The entries in the table are the elastic constant C12 and minimum direct gap of 9 crystals that contain strontium, computed with PBE in VASP.

| crystal | C12 (GPa) | minimum direct gap (eV) |
|---|---|---|
| SrIn2SbP (P6_3mc) | 22 | 0.4 |
| SrF2 (fluorite) | 40 | 6.9 |
| CsSrI3 (cubic perovskite) | 4 | 3.8 |
| SrPbF4 (R-3m) | 47 | 5.0 |
| SrSnO3 (cubic perovskite) | 75 | 1.8 |
| KSrCl3 (P4/mbm) | 20 | 4.7 |
| Sr2HfSnO6 (P4/m) | 88 | 3.7 |
| SrLi4S2Br2 (P4/mmm) | 19 | 2.7 |
| Sr2ScNbO6 (P4/mmm) | 78 | 1.0 |

The minimum direct gap does not follow the elastic constant C12 in any recognisable way here.